This table covers 6 crystals that contain indium. Their mean nearest-neighbour distance, formation energy and band gap were obtained from calculations with r2SCAN+rVV10 in the unnamed plane-wave code.

```
crystal      structure  mean nearest-neighbour distance (Å)  formation energy (eV/atom)  band gap (eV)
GaInSbAs            Cm                                 2.56                     -0.2354            0.0
Ga2In3As3P2        R3m                                 2.49                     -0.3545            0.3
Ba2TaInO6        Fm-3m                                 2.19                     -3.0541            4.8
GaInS2          P6_3mc                                 2.43                     -0.7557            1.5
In2B4Sb3N3        P3m1                                 1.98                      0.3811            0.0
Y2In8Co         P4/mmm                                 2.97                     -0.4079            0.0
```

As the formation energy increases, the band gap tends to decrease. Ga2In3As3P2 has a higher formation energy than Y2In8Co (-0.3545 eV/atom against -0.4079 eV/atom), yet its band gap is larger, at 0.3 eV against 0.0 eV.